## Calculated formation energy, volume per atom and density for crystals of two elements

We calculated formation energy, volume per atom and density for 10 crystals of two elements. The runs used LDA in CP2K 2026.2. Results are in the table. Note on the mass column: it is taken from the formula and was not calculated.

| crystal | mean atomic mass (u) | formation energy (eV/atom) | volume per atom (Å³) | density (g/cm³) |
|---|---|---|---|---|
| Sc2O3 (R-3) | 28 | -3.86 | 11.788 | 3.885 |
| SnO2 (Pbcn) | 50 | -1.86 | 11.488 | 7.262 |
| CaO2 (I4_1/amd) | 24 | -1.46 | 16.024 | 2.490 |
| MoS2 (R-3m) | 53 | -0.84 | 16.502 | 5.369 |
| Al2Cu (I4/mcm) | 39 | -0.19 | 14.062 | 4.625 |
| Si5C3 (P-4m2) | 22 | 0.05 | 11.824 | 3.098 |
| GaSn11 (Cm) | 115 | 0.07 | 25.365 | 7.504 |
| CoSi (rock salt) | 44 | 0.09 | 11.964 | 6.039 |
| AlSb (P4/nmm) | 74 | 0.19 | 21.971 | 5.621 |
| Ge2C (Imma) | 52 | 0.59 | 14.626 | 5.952 |

GaSn11 has the highest density in the table, at 7.504 g/cm³. CaO2 has the lowest, at 2.490 g/cm³. In most cases, a higher mean atomic mass goes with a higher density. An exception: MoS2 has a higher mean atomic mass than CoSi (53 u, 44 u), but a lower density (5.369 g/cm³, 6.039 g/cm³). Density is mean atomic mass divided by volume per atom. MoS2 has the heavier atoms, but its volume per atom is 16.502 Å³, against 11.964 Å³ for CoSi. That makes MoS2 the less dense one.

Volumes from LDA usually come out slightly below measured values, and densities slightly above.